# Results for crystals of space group I4/mmm: shear modulus and mean nearest-neighbour distance

All values in the table come from PBEsol calculations in SIESTA, and they cover the shear modulus and mean nearest-neighbour distance of 11 crystals of space group I4/mmm.

| crystal | shear modulus (GPa) | mean nearest-neighbour distance (Å) |
|---|---|---|
| CaCdAg4I2N2 | 22.19 | 2.4685 |
| Li4AgCl5 | 17.49 | 2.5358 |
| K2CaH4 | 14.91 | 2.3402 |
| La2P | 35.61 | 3.0769 |
| K2ZnH4 | 18.62 | 2.0927 |
| CaAl2 | 18.10 | 2.9166 |
| K2CdH4 | 16.94 | 2.2454 |
| Sc2GaInN4 | 128.88 | 2.1946 |
| K2MgF4 | 30.31 | 2.1656 |
| K2Na3Cl5 | 11.91 | 2.8241 |
| NbGe2 | 125.67 | 2.7608 |

Between the shear modulus and the mean nearest-neighbour distance there is no clear connection in these results. Of all the crystals here, Sc2GaInN4 has the highest shear modulus (128.88 GPa) and K2Na3Cl5 the lowest (11.91 GPa). A mean shear modulus of 18.54 GPa holds for the 5 crystals that contain potassium, compared with 57.99 GPa for the others.